Unnamed-code calculations with r2SCAN gave the mean nearest-neighbour distance, surface energy and work function of the 11 films with (0001) faces in the table.

| crystal | crystal structure | film | mean nearest-neighbour distance (Å) | surface energy (J/m²) | work function (eV) |
|---|---|---|---|---|---|
| MoSiSn(0001) | P3_212 | 9.3 Å | 2.557 | 1.29 | 4.269 |
| Na3Bi(0001) | P6_3/mmc | 5.6 Å | 3.284 | 0.36 | 3.617 |
| Mg3Sn(0001) | P6_3/mmc | 12.9 Å | 3.102 | 0.54 | 3.594 |
| Ni3S2(0001) | R32 | 4.8 Å | 2.178 | 1.44 | 5.398 |
| Li2AgGe(0001) | R-3m | 14.4 Å | 2.575 | 0.54 | 2.688 |
| TaGe2(0001) | P6_222 | 13.5 Å | 2.596 | 1.86 | 4.437 |
| Pt2Sn3(0001) | P6_3/mmc | 6.5 Å | 2.708 | 0.83 | 3.941 |
| LiAg3(0001) | P6_3/mmc | 11.7 Å | 2.823 | 0.85 | 4.021 |
| Te(0001) | P3_221 | 13.9 Å | 2.738 | 0.50 | 4.634 |
| Ti2O3(0001) | R-3c | 4.6 Å | 1.874 | 1.31 | 3.067 |
| BaMo3Te3(0001) | P6_3/m | 9.1 Å | 2.800 | 0.71 | 3.328 |

Of all entries, TaGe2(0001) reaches the highest surface energy, 1.86 J/m², while Na3Bi(0001) has the lowest surface energy, 0.36 J/m². In this table, a higher surface energy usually comes with a smaller mean nearest-neighbour distance. The tendency fails for LiAg3(0001) compared with Li2AgGe(0001). Its surface energy is higher (0.85 J/m² against 0.54 J/m²), but its mean nearest-neighbour distance is larger (2.823 Å against 2.575 Å). With almost equal surface energies, 1.29 J/m² for MoSiSn(0001) and 1.31 J/m² for Ti2O3(0001), the two crystals still differ clearly in mean nearest-neighbour distance: 2.557 Å against 1.874 Å.